**Computed volume per atom and formation energy across crystals of space group R3m that contain selenium**

For 11 crystals of space group R3m that contain selenium, the table gives volume per atom and formation energy. The values come from rev-vdW-DF2 calculations that I run in VASP 6.6.1. The mean atomic mass is not a calculated result. It follows from the formula alone.

```
crystal      volume per atom (Å³)  formation energy (eV/atom)  mean atomic mass (u)
In3BiTe4Se2                  29.9                       −0.30                   122
NbSe2                        21.8                       −0.87                    84
VSe2                         19.6                       −0.72                    70
Ge2BiSbSe5                   26.2                       −0.26                    97
Cr2TeSe2                     21.3                       −0.29                    78
Pt8TeSe7                     20.3                       −0.27                   140
GeSb2Se4                     26.0                       −0.25                    90
HgSnTeSe                     27.6                       −0.22                   131
TiMnSe3                      20.6                       −0.73                    68
In8Se7S                      29.7                       −0.49                    94
Al2TeSe2                     23.5                       −0.63                    68
```

On the whole, the mean atomic mass rises with the formation energy: where the formation energy is higher, the mean atomic mass tends to be higher too. GeSb2Se4 and In3BiTe4Se2 go against this: GeSb2Se4 has the higher formation energy (−0.25 eV/atom against −0.30 eV/atom), yet its mean atomic mass is lower, 90 u against 122 u.